### Results for crystals of space group Pm, minimum direct gap, mean nearest-neighbour distance and lattice parameter b

Calculated minimum direct gap, mean nearest-neighbour distance and lattice parameter b are given for 10 crystals of space group Pm. The calculations were done with LDA in SIESTA. Unlike the other columns, the mean atomic mass is taken from the formula. No calculation is needed for it.

| crystal | minimum direct gap (eV) | mean nearest-neighbour distance (Å) | mean atomic mass (u) | b (Å) |
|---|---|---|---|---|
| Al3Ga2InSb6 | 0.577 | 2.649 | 88.8 | 4.36 |
| Zn5HgTe6 | 0.778 | 2.640 | 107.8 | 4.35 |
| Cd6HgPbSe8 | 0.871 | 2.630 | 107.1 | 4.31 |
| Pb4TeSeS2 | 0.418 | 2.906 | 137.4 | 4.29 |
| Al3Ga2InAs6 | 0.945 | 2.450 | 65.4 | 4.04 |
| Zn5HgSe6 | 0.656 | 2.453 | 83.4 | 4.03 |
| Ge3SnSe3S | 0.735 | 2.561 | 75.7 | 3.89 |
| TaNbO5 | 2.344 | 1.916 | 50.6 | 3.83 |
| Zn5HgS6 | 1.480 | 2.326 | 60.0 | 3.83 |
| Be3CdO4 | 1.869 | 1.652 | 25.4 | 2.80 |

The minimum direct gap ranges from 0.418 eV for Pb4TeSeS2 to 2.344 eV for TaNbO5. A tendency is seen between mean nearest-neighbour distance and minimum direct gap. Where the mean nearest-neighbour distance is larger, the minimum direct gap is mostly smaller. One exception is Zn5HgTe6 compared with Zn5HgSe6: Zn5HgTe6 has the larger mean nearest-neighbour distance of the two (2.640 Å against 2.453 Å), yet its minimum direct gap is larger (0.778 eV against 0.656 eV). Consider Zn5HgS6 1.480 eV, Zn5HgSe6 0.656 eV, Zn5HgTe6 0.778 eV. One element is replaced by the next one down its group. The minimum direct gap does not change in one direction.